For 17 films with (11-20) faces, the density of states near the Fermi level and work function were calculated with LDA in SIESTA 5.4.2. The values are given below. The calculations used structures previously relaxed with PBEsol.

| crystal | crystal structure | film | DOS within 0.2 eV of the Fermi level (states/eV per atom) | work function (eV) |
|---|---|---|---|---|
| IrRu(11-20) | WC type | 5.4 Å | 1.6 | 4.686 |
| CoNi(11-20) | WC type | 7.3 Å | 1.5 | 4.409 |
| CoPt(11-20) | R-3m | 6.7 Å | 1.4 | 4.923 |
| TiCu(11-20) | WC type | 5.3 Å | 1.3 | 3.151 |
| Ti2SiGe(11-20) | P-6m2 | 5.2 Å | 0.9 | 3.796 |
| TiO(11-20) | WC type | 8.4 Å | 0.8 | 3.478 |
| ZrMoN2(11-20) | P-6m2 | 4.4 Å | 0.7 | 3.464 |
| BaSrAlGa3(11-20) | P3m1 | 6.6 Å | 0.7 | 2.981 |
| BaZnGaPt(11-20) | R3m | 8.8 Å | 0.6 | 2.649 |
| ScB2(11-20) | P6/mmm | 6.3 Å | 0.6 | 3.760 |
| VMoN2(11-20) | P-6m2 | 5.7 Å | 0.6 | 4.294 |
| ZrTi2CN2(11-20) | P3m1 | 9.3 Å | 0.4 | 3.168 |
| ZrTaC2(11-20) | R-3m | 6.4 Å | 0.4 | 3.626 |
| Al3Ag(11-20) | P-6m2 | 10.1 Å | 0.4 | 4.106 |
| Na2MnN2(11-20) | P-3m1 | 8.9 Å | 0.3 | 1.573 |
| Ge3C(11-20) | P-6m2 | 3.6 Å | 0.3 | 4.827 |
| Si2GeC(11-20) | P3m1 | 10.3 Å | 0.2 | 4.492 |

No clear relation between the density of states near the Fermi level and the work function is seen in this table. The 4 crystals that contain nitrogen have a mean work function of 3.125 eV, the others one of 3.914 eV.